All entries in the table come from PBEsol calculations in the unnamed plane-wave code and give the formation energy and mean nearest-neighbour distance of 12 crystals that contain tungsten.

| crystal | structure | formation energy (eV/atom) | mean nearest-neighbour distance (Å) |
|---|---|---|---|
| PtW | R-3m | -0.07 | 2.773 |
| W7Mo | C2/m | 0.00 | 2.727 |
| NbAlRhW | P4mm | -0.26 | 2.673 |
| ZrTi2WSi8 | Amm2 | -0.52 | 2.506 |
| W3P | I-42m | -0.20 | 2.456 |
| HfAlWC | R3m | -0.35 | 2.312 |
| WS3 | P4/ncc | -0.35 | 2.195 |
| HfW4C5 | R-3m | -0.08 | 2.176 |
| ZrVW2N2 | Amm2 | -0.65 | 2.017 |
| Ta3WO8 | C2/m | -2.46 | 1.998 |
| Zn2CdWO6 | Imm2 | -1.46 | 1.928 |
| WMoO6 | Amm2 | -2.09 | 1.789 |

Across the table, a larger mean nearest-neighbour distance and a higher formation energy generally occur together. Exceptions exist. One is ZrTi2WSi8, whose mean nearest-neighbour distance of 2.506 Å is larger than the 2.176 Å of HfW4C5, while its formation energy of -0.52 eV/atom is lower than the -0.08 eV/atom of HfW4C5. For ZrVW2N2 and Ta3WO8, the mean nearest-neighbour distance is almost the same, 2.017 Å and 1.998 Å, whereas the formation energy is clearly different, -0.65 eV/atom and -2.46 eV/atom. The largest mean nearest-neighbour distance in the table belongs to PtW (2.773 Å), the smallest mean nearest-neighbour distance to WMoO6 (1.789 Å).